## Computed band gap, electron affinity and ionisation energy for a set of sheets that contain selenium

Listed below are 6 sheets that contain selenium, each with its band gap, electron affinity and ionisation energy as calculated with RPBE in Quantum ESPRESSO. The structures used here had been relaxed beforehand with PBE.

\begin{tabular}{lrrr}
\hline
crystal & band gap (eV) & electron affinity (eV) & ionisation energy (eV) \\
\hline
Sb4Se3S3 & 1.016 & 4.180 & 5.197 \\
Bi2Te2Se & 0.934 & 4.471 & 5.405 \\
Sb2Te2Se & 0.690 & 4.248 & 4.938 \\
ZrHfSe2S2 & 0.605 & 5.138 & 5.743 \\
Bi2Sb2Te2SeS3 & 0.488 & 4.790 & 5.278 \\
Sc2Te2Se & 0.422 & 4.782 & 5.204 \\
\hline
\end{tabular}

In general, a higher ionisation energy goes together with a larger electron affinity, though not in every case. An exception appears with Sb4Se3S3 and Sb2Te2Se. Although Sb4Se3S3 has the higher ionisation energy (5.197 eV against 4.938 eV), its electron affinity of 4.180 eV is smaller than the 4.248 eV of Sb2Te2Se. With 5.743 eV, ZrHfSe2S2 has the highest ionisation energy in the table, and Sb2Te2Se has the lowest, at 4.938 eV.